### Crystals of space group C2/m: band gap and mean nearest-neighbour distance

The 10 crystals of space group C2/m in the following table were each treated with HSE06 in VASP 6.6.1, and the table shows the calculated band gap and mean nearest-neighbour distance.

| crystal | band gap (eV) | mean nearest-neighbour distance (Å) |
|---|---|---|
| LiN3 | 5.0 | 1.425 |
| Cd2HgC3N6 | 2.5 | 1.521 |
| LaYSi2O7 | 6.4 | 1.751 |
| LaAlAu2O4 | 2.3 | 1.997 |
| LaAlAg2O4 | 2.7 | 2.023 |
| LaScAu2O4 | 3.3 | 2.070 |
| Sr2ScRuO6 | 1.9 | 2.072 |
| Sc5GaN6 | 1.5 | 2.219 |
| ZnPb4Te5 | 0.3 | 3.000 |
| SnPb5Se6 | 0.6 | 3.050 |

Of the crystals in the table, LaYSi2O7 has the largest band gap (6.4 eV) and ZnPb4Te5 the smallest band gap (0.3 eV). On the whole, the mean nearest-neighbour distance is smaller where the band gap is larger. The trend does not hold everywhere. Compare LaScAu2O4 and Cd2HgC3N6, with a band gap of 3.3 eV and 2.5 eV respectively. Although LaScAu2O4 has the larger band gap, its mean nearest-neighbour distance of 2.070 Å is larger than the 1.521 Å found for Cd2HgC3N6. The mean band gap is 3.7 eV among the 4 crystals that contain lanthanum and 2.0 eV among the remainder.